**Results for films with (010) faces: surface energy, electron affinity, minimum direct gap and mean nearest-neighbour distance**

The following table gives calculated values for 7 films with (010) faces: the surface energy, electron affinity, minimum direct gap and mean nearest-neighbour distance, obtained with PBE in VASP 6.6.1.

```
crystal,crystal structure,film,surface energy (J/m²),electron affinity (eV),minimum direct gap (eV),mean nearest-neighbour distance (Å)
TaNbO5(010),P2_1/m,3.9 Å,0.5,4.0,2.85,1.86
AlGaInAs3(010),Imm2,4.2 Å,0.4,3.9,1.34,2.47
Al2InAs3(010),Imm2,18.7 Å,0.7,4.3,1.10,2.50
Al3SbAs2(010),Imm2,18.8 Å,0.7,4.2,1.11,2.51
Ga2SbAs(010),Pmc2_1,7.3 Å,0.4,4.1,0.38,2.55
Sb2Te2S(010),C2/m,6.2 Å,0.3,4.5,0.29,2.66
In2Sb2Te5Se(010),Cm,8.5 Å,0.1,4.0,1.24,2.77
```

Crystals with a larger electron affinity tend to have a smaller minimum direct gap, though not without exception. Compare TaNbO5(010) with AlGaInAs3(010): the electron affinity is larger for TaNbO5(010) (4.0 eV) than for AlGaInAs3(010) (3.9 eV), while the minimum direct gap of TaNbO5(010) (2.85 eV) is larger than that of AlGaInAs3(010) (1.34 eV). This is an exception to the tendency. The 4 crystals that contain antimony have a mean minimum direct gap of 0.76 eV. For the others, the mean is 1.76 eV.